**Minimum direct gap, mean nearest-neighbour distance and surface energy calculated for films with (010) faces that contain oxygen**

The table below lists the minimum direct gap, mean nearest-neighbour distance and surface energy of 8 films with (010) faces that contain oxygen. All values were calculated with PBEsol in the unnamed plane-wave code.

| crystal | crystal structure | film | minimum direct gap (eV) | mean nearest-neighbour distance (Å) | surface energy (J/m²) |
|---|---|---|---|---|---|
| SbPO4(010) | P2_1/m | 18.2 Å | 3.73 | 1.649 | 0.175 |
| TiO2(010) | Pnma | 5.6 Å | 3.51 | 1.805 | 0.303 |
| In4Te3O3(010) | Cm | 6.3 Å | 0.63 | 2.293 | 0.454 |
| BaSrZn2S2O2(010) | Amm2 | 5.8 Å | 1.99 | 2.180 | 0.813 |
| Mg4ZnO5(010) | Immm | 8.4 Å | 2.79 | 2.097 | 0.960 |
| ZrHfO4(010) | Pmmn | 3.6 Å | 3.72 | 1.979 | 0.968 |
| AlGaO3(010) | Cc | 8.4 Å | 3.13 | 1.731 | 1.091 |
| MgZn3O4(010) | Cm | 8.1 Å | 1.70 | 1.916 | 1.147 |

The smallest minimum direct gap in this set, 0.63 eV, belongs to In4Te3O3(010), and the largest minimum direct gap, 3.73 eV, belongs to SbPO4(010). It can be seen that mean nearest-neighbour distance and minimum direct gap mostly run in opposite directions: the crystals with a larger mean nearest-neighbour distance usually have a smaller minimum direct gap. The trend does not hold everywhere. Compared with MgZn3O4(010), Mg4ZnO5(010) has a larger mean nearest-neighbour distance (2.097 Å against 1.916 Å), but its minimum direct gap is larger (2.79 eV against 1.70 eV).